Calculated distance to the site's neighbours, substitution energy and maximum atomic spin moment of gold-doped crystals

Calculated distance to the site's neighbours, substitution energy and maximum atomic spin moment for 14 gold-doped crystals are given in the table. The calculations used r2SCAN as implemented in the unnamed plane-wave code.

| crystal | crystal structure | defect | mean distance to neighbours (Å) | substitution energy (eV) | max. spin moment of an atom (μB) |
|---|---|---|---|---|---|
| ZrO2 | P4_2/nmc | Au-doped, cell of 48 atoms | 2.005 | 12.74 | 0.354 |
| Si2N2O | Cmc2_1 | Au-doped, cell of 40 atoms | 2.047 | 10.54 | 0.259 |
| MgCdSiSnO6 | R3 | Au-doped, cell of 40 atoms | 2.317 | 8.30 | 0.461 |
| MgRh2O4 | spinel | Au-doped, cell of 56 atoms | 2.197 | 6.64 | 0.098 |
| MgCN2 | P6_3/mmc | Au-doped, cell of 72 atoms | 2.367 | 6.38 | 0.425 |
| Ca2SnO4 | Pbam | Au-doped, cell of 28 atoms | 2.155 | 5.87 | 0.332 |
| In2O3 | R-3c | Au-doped, cell of 30 atoms | 2.227 | 5.79 | 0.884 |
| Mg2ZnO3 | P2/m | Au-doped, cell of 48 atoms | 2.281 | 5.34 | 0.447 |
| BiFeO3 | R3c | Au-doped, cell of 40 atoms | 2.174 | 5.23 | 3.883 |
| CdS | wurtzite | Au-doped, cell of 36 atoms | 2.490 | 2.86 | 0.238 |
| MgIn4HgS8 | F-43m | Au-doped, cell of 56 atoms | 2.473 | 1.44 | 0.193 |
| FeNi3 | Cu3Au type | Au-doped, cell of 32 atoms | 2.572 | 0.87 | 3.234 |
| MnNi | CsCl type | Au-doped, cell of 32 atoms | 2.627 | 0.71 | 3.883 |
| Fe | fcc | Au-doped, cell of 27 atoms | 2.632 | 0.25 | 2.963 |

Crystals with a higher substitution energy tend to have a smaller distance to the site's neighbours, although the trend is not strict. One departure from the trend: Au-doped MgCdSiSnO6 has a higher substitution energy than Au-doped BiFeO3 (8.30 eV versus 5.23 eV), while its distance to the site's neighbours is larger (2.317 Å versus 2.174 Å).

For the defects, which are neutral, the energies are referenced to the pure elements as the source and sink of atoms.